# Computed degree of spin polarisation near the Fermi level, density of states near the Fermi level and maximum atomic spin moment of crystals that contain nitrogen

We calculate the degree of spin polarisation near the Fermi level, density of states near the Fermi level and maximum atomic spin moment of 8 crystals that contain nitrogen with PBEsol in SIESTA and collect the values in the table below. The mean atomic mass does not come from the calculations. It follows from the formula.

| crystal | degree of spin polarisation (%) | DOS within 0.2 eV of the Fermi level (states/eV per atom) | max. spin moment of an atom (μB) | mean atomic mass (u) |
|---|---|---|---|---|
| CrMo2Si2N5 (R3m) | 7.16 | 0.42 | 2.309 | 37.01 |
| Hf2Ti2CrN5 (I4mm) | 9.96 | 0.37 | 2.353 | 57.47 |
| ZrNbCrN3 (Imm2) | 12.68 | 0.46 | 2.398 | 46.36 |
| HfTiCrN3 (Imm2) | 18.16 | 0.34 | 2.303 | 53.40 |
| NbCrN2 (P-6m2) | 21.14 | 0.66 | 0.347 | 43.23 |
| CrRu2WN4 (P3m1) | 21.83 | 0.66 | 1.824 | 61.75 |
| Co3N (P6_322) | 45.47 | 1.18 | 0.878 | 47.70 |
| TaCrN2 (P-6m2) | 64.14 | 0.59 | 0.764 | 65.24 |

ZrNbCrN3 has the largest maximum atomic spin moment in the table, 2.398 μB, and NbCrN2 the smallest, 0.347 μB. The maximum atomic spin moment and the degree of spin polarisation near the Fermi level largely move in opposite directions. ZrNbCrN3 breaks the pattern relative to CrMo2Si2N5. Its maximum atomic spin moment is larger (2.398 μB against 2.309 μB), and still its degree of spin polarisation near the Fermi level is higher (12.68 % against 7.16 %). The tendency fails again for Co3N against NbCrN2. With 0.878 μB, Co3N has a larger maximum atomic spin moment than NbCrN2 with 0.347 μB, while its degree of spin polarisation near the Fermi level, 45.47 %, is higher than the 21.14 % of NbCrN2.